Each row gives longitudinal speed of sound and formation energy for one of 8 crystals that contain fluorine. The numbers were calculated with PBE, using VASP.

```
crystal              longitudinal speed of sound (km/s)  formation energy (eV/atom)
LaOF (half-Heusler)                                 5.5                       -3.83
CsRbHfF6 (P3m1)                                     2.6                       -3.47
Ca3PF3 (Pm-3m)                                      6.3                       -2.67
Cs2CdF4 (I4/mmm)                                    3.2                       -2.53
LiSbF4 (R-3m)                                       4.1                       -2.38
Na4BrF3 (Pm-3m)                                     4.6                       -2.26
Cs2NiF6 (Fm-3m)                                     2.5                       -2.23
InH2F (P4/mmm)                                      5.0                       -0.61
```

Knowing the formation energy tells little about the longitudinal speed of sound here. The formation energy of Na4BrF3 (-2.26 eV/atom) is close to that of Cs2NiF6 (-2.23 eV/atom). The longitudinal speed of sound, however, is 4.6 km/s for Na4BrF3 and 2.5 km/s for Cs2NiF6. The formation energy ranges from -3.83 eV/atom for LaOF to -0.61 eV/atom for InH2F.